### Calculated density of states near the Fermi level and Fermi velocity across crystals that contain palladium

Calculations with PBE in FLEUR MaX-R8.1 supplied the density of states near the Fermi level and Fermi velocity shown here for 15 crystals that contain palladium. All crystal structures had been relaxed with PBEsol before these calculations. Mean atomic mass is not a calculated result but follows from the chemical formula.

```
crystal            mean atomic mass (u)  DOS within 0.2 eV of the Fermi level (states/eV per atom)  mean Fermi velocity (×10⁵ m/s)
LiGa2Pd (Heusler)                    63                                                       0.23                           10.49
MgZn2Pd (Heusler)                    65                                                       0.28                           11.81
LiPd (CsCl type)                     57                                                       0.33                            7.67
CdPd (WC type)                      109                                                       0.40                            7.92
BePd (CsCl type)                     58                                                       0.40                            6.02
CuAuPdSn (P3m1)                     121                                                       0.44                            7.42
ScPd (CsCl type)                     76                                                       0.67                            6.24
ScCu2Pd (P4/mmm)                     70                                                       0.84                            3.05
PdPt3 (Fm-3m)                       173                                                       0.95                            4.70
TiAgPd2 (Heusler)                    92                                                       0.99                            3.46
Co3Pd (Fm-3m)                        71                                                       1.03                            2.91
Ti2ZnPd (P4/mmm)                     67                                                       1.05                            2.72
FeCo2Pd (P-6m2)                      70                                                       1.09                            2.51
Co3Pd (P4/mmm)                       71                                                       1.12                            3.13
CoNi2Pd (P-6m2)                      71                                                       1.22                            2.80
```

Crystals with a higher density of states near the Fermi level mostly have a lower Fermi velocity, though there are exceptions. TiAgPd2 and ScCu2Pd run against this tendency: TiAgPd2 has the higher density of states near the Fermi level of the two (0.99 states/eV per atom against 0.84 states/eV per atom), yet its Fermi velocity is higher (3.46 ×10⁵ m/s against 3.05 ×10⁵ m/s). Averaged over the 4 crystals that contain cobalt, the density of states near the Fermi level is 1.11 states/eV per atom. For the rest, it is 0.60 states/eV per atom.